For 6 crystals of space group R3m the calculated band gaps are given below. The calculations used DSH and were run in VASP. The structures used here come from earlier relaxations with HSE06. Unlike the other columns, the mean atomic mass is taken from the formula rather than calculated.

| crystal | band gap (eV) | mean atomic mass (u) |
|---|---|---|
| ZnAlSbSe | 1.2 | 73 |
| ZnAlAsSe | 2.7 | 62 |
| InBN2 | 2.1 | 38 |
| GaBN2 | 4.7 | 27 |
| ScBN2 | 3.9 | 21 |
| AlBN2 | 5.2 | 16 |

Crystals with a larger band gap tend to have a lower mean atomic mass, though not in every case. The tendency does not hold for ZnAlAsSe and InBN2. Although ZnAlAsSe has the larger band gap, 2.7 eV compared with 2.1 eV, its mean atomic mass of 62 u is higher than the 38 u of InBN2. The series AlBN2 5.2 eV, GaBN2 4.7 eV, InBN2 2.1 eV shows the band gap decreasing with each step down the group.